This table brings together 18 films that contain magnesium and reports their electron affinity and minimum direct gap, which we compute with HSE06 in VASP 6.6.1. The crystal structures rest on a relaxation with PBEsol, carried out before the present calculations.

| crystal | crystal structure | film | electron affinity (eV) | minimum direct gap (eV) |
|---|---|---|---|---|
| LiMgAs(100) | P4/nmm | 7.9 Å | 3.08 | 0.7 |
| Mg5Si5As8P2(11-20) | – | 10 Å, P at the surface | 4.11 | 1.0 |
| Mg2AsCl(11-20) | R3m | 10.9 Å | 3.47 | 1.4 |
| MgGeAs2(110) | I-42d | 10.6 Å | 4.11 | 1.6 |
| MgGeN2(11-20) | P3m1 | 8.0 Å | 3.74 | 2.0 |
| Mg2SiSnN4(100) | I-4 | 4.7 Å | 3.14 | 2.0 |
| Mg3P2(10-11) | P-3m1 | 12.5 Å | 3.89 | 2.2 |
| MgHg2SeS2(11-20) | P3m1 | 6.3 Å | 3.91 | 2.3 |
| MgS2(11-20) | R-3m | 5.9 Å | 3.30 | 2.5 |
| MgZnSe2(10-10) | P6_3mc | 10.6 Å | 4.18 | 2.5 |
| Mg5Zn5Te6Se4(110) | – | 11 Å, Se at the surface | 3.45 | 2.6 |
| Mg2Cd3O5(001) | – | 12 Å, Mg at the surface | 4.12 | 2.6 |
| Mg5TeS4(100) | I-4m2 | 8.3 Å | 2.92 | 2.8 |
| MgCdTeS(11-20) | R3m | 8.6 Å | 3.58 | 2.8 |
| MgCdSnO4(010) | – | 10 Å, Mg at the surface | 4.81 | 2.8 |
| MgSnO3(11-20) | R-3 | 10.6 Å | 5.04 | 2.9 |
| Mg3ZnO4(11-20) | R-3m | 6.0 Å | 2.87 | 2.9 |
| MgCdSe2(11-20) | R3m | 4.3 Å | 3.31 | 3.4 |

Knowing the electron affinity of a crystal here tells little about its minimum direct gap. Of all entries, MgSnO3(11-20) shows the largest electron affinity (5.04 eV), while Mg3ZnO4(11-20) shows the smallest (2.87 eV). Averaged over the 3 crystals that contain tin, the electron affinity comes to 4.33 eV, compared with 3.60 eV for the rest. Mg5Si5As8P2(11-20) and MgZnSe2(10-10) have nearly the same electron affinity, 4.11 eV and 4.18 eV, but their minimum direct gap differs clearly: 1.0 eV against 2.5 eV.